This table contains 6 crystals of space group I-42d that contain sulfur together with their mean nearest-neighbour distance and lattice parameter c. None of the values were taken from elsewhere, since I calculated all of them with SCAN in GPAW.

\begin{tabular}{lrr}
\hline
crystal & mean nearest-neighbour distance (Å) & c (Å) \\
\hline
B2CS & 1.7225 & 8.19 \\
GaCuS2 & 2.2949 & 10.54 \\
GaAuS2 & 2.3531 & 10.68 \\
AgGaS2 & 2.3588 & 10.46 \\
NaGaS2 & 2.4092 & 9.08 \\
KGaS2 & 2.5014 & 8.38 \\
\hline
\end{tabular}

Comparing the mean nearest-neighbour distance with the lattice parameter c, I did not see a consistent pattern in these crystals. At the top of the range for mean nearest-neighbour distance is KGaS2 with 2.5014 Å, and at the bottom is B2CS with 1.7225 Å.